Computed minimum optical phonon frequency and maximum zone-centre phonon frequency without LO shift for a set of crystals of space group R3m that contain carbon

For 14 crystals of space group R3m that contain carbon I computed the minimum optical phonon frequency and maximum zone-centre phonon frequency without LO shift with PET-OMat-S in UPET 0.3.1. The table gives the results.

```
crystal      min. optical phonon at Γ (cm⁻¹)  max. phonon at Γ, no LO shift (cm⁻¹)
Al2Au2C3                              -64.23                                646.30
Zr2Si3Sn2C3                           -56.59                                857.59
Si5GeC4                                41.41                                864.09
Si7Ge4C3                               49.77                                785.10
In2TeC                                 54.50                                470.77
CrWMoC2                                71.89                                619.97
Zr2Hf3CN4                              77.72                                606.66
Si4C                                   84.86                                732.59
Ti4AlCN4                              108.43                                744.88
HfTi3CN3                              113.99                                655.54
TiWSiC                                123.74                                673.18
Ta2AlC                                129.46                                655.12
TaAlSiC                               154.22                                639.14
GeSiC2                                204.14                                786.21
```

Across these crystals, the maximum zone-centre phonon frequency without LO shift shows no clear dependence on the minimum optical phonon frequency. At the top of the range in minimum optical phonon frequency is GeSiC2 with 204.14 cm⁻¹, at the bottom Al2Au2C3 with -64.23 cm⁻¹. In the table, a negative phonon frequency stands for an imaginary one. Where one appears, the structure is not stable in this form.